The table lists change in volume per atom and distance to the site's neighbours for 15 point defects in crystals that contain zirconium, calculated with PET-OMAD-S in UPET 0.3.1.

| crystal | crystal structure | defect | change in volume (%) | mean distance to neighbours (Å) |
|---|---|---|---|---|
| ZrAs | P6_3/mmc | 25% P | −2.6 | 2.57 |
| Zr3O | P6_322 | V-doped, cell of 24 atoms | −2.0 | 2.08 |
| Zr2HfN3 | P-3m1 | 25% Ta | −2.0 | 2.20 |
| Zr2SeC | R-3m | W-doped, cell of 28 atoms | −1.3 | 2.15 |
| ZrCo2 | cubic Laves | 12.5% Nb | −0.9 | 2.81 |
| ZrGa2 | Cmmm | 25% Hf | −0.5 | 2.92 |
| ZrNi2 | cubic Laves | Hf-doped, cell of 24 atoms | −0.2 | 2.87 |
| Zr2N | rutile | 25% O | −0.1 | 2.27 |
| ZrHfTa2Si4 | Pmm2 | 25% Nb, +2% biaxial strain in the (001) plane | 0.1 | 2.87 |
| Zr2Hf5NbN8 | Pm | 12.5% O | 0.2 | 2.34 |
| ZrTa3C4 | Pm-3m | B-doped, cell of 32 atoms | 0.5 | 2.26 |
| ZrMo2 | cubic Laves | 6.25% Nb | 0.6 | 2.69 |
| Zr2Hf3N5 | Immm | 10% C | 0.8 | 2.25 |
| Zr3N2 | R-3c | 16.7% Sn | 3.3 | 2.54 |
| Ba3Zr2O7 | I4/mmm | 14.3% Cl | 8.8 | 2.63 |

The table gives no clear connection between distance to the site's neighbours and change in volume per atom. ZrAs with 25% P and Zr3N2 with 16.7% Sn have nearly the same distance to the site's neighbours (2.57 Å, 2.54 Å) but clearly different change in volume per atom (−2.6 %, 3.3 %).